## Crystals that contain vanadium and their calculated minimum direct gaps

For this part of the work we calculated the minimum direct gaps of 7 crystals that contain vanadium, using HSE06 as implemented in VASP 6.6.1, and the results are collected in the table below. Before these calculations, the crystal structures had been relaxed with PBE+D3(BJ). Unlike the other columns, the mean atomic mass was not calculated but taken from the formula of each crystal.

<table>
<tr><th>crystal</th><th>mean atomic mass (u)</th><th>minimum direct gap (eV)</th></tr>
<tr><td>TaVSe5 (Pm)</td><td>89.5</td><td>0.9</td></tr>
<tr><td>VInP2I2 (Pm)</td><td>80.3</td><td>1.0</td></tr>
<tr><td>VSbC2 (R3m)</td><td>49.2</td><td>1.1</td></tr>
<tr><td>TaVMo2O11 (R3m)</td><td>40.0</td><td>2.5</td></tr>
<tr><td>V2O5 (P-1)</td><td>26.0</td><td>3.3</td></tr>
<tr><td>V2O5 (Pmmn)</td><td>26.0</td><td>3.6</td></tr>
<tr><td>TaVO5 (P2_1/m)</td><td>44.6</td><td>3.6</td></tr>
</table>

As the minimum direct gap becomes larger, the mean atomic mass generally becomes lower, though a few crystals may depart from this pattern. This tendency does not hold everywhere. TaVO5 has a larger minimum direct gap than V2O5 (P-1) (3.6 eV against 3.3 eV), yet its mean atomic mass of 44.6 u is higher than the 26.0 u of V2O5 (P-1). The 4 crystals that contain oxygen have a mean minimum direct gap of 3.2 eV, against 1.0 eV for the remaining ones.